The following volume per atom and lattice parameter c values were obtained from unnamed-code calculations with HSE12s. The set comprised 6 crystals of space group I-42m. The mean atomic mass listed was obtained from the formula of each crystal.

```
crystal     mean atomic mass (u)  volume per atom (Å³)   c (Å)
Al4CN2O                    20.49                10.636   8.921
CdAu2GeTe4                136.17                31.560  12.482
In4CN2O                    64.41                15.707  10.167
Ga4CN2O                    41.86                11.626   9.168
CdAu2SnTe4                141.93                33.199  12.786
CdAu2SiTe4                130.60                30.842  12.368
```

The order of the entries by volume per atom was identical to their order by mean atomic mass.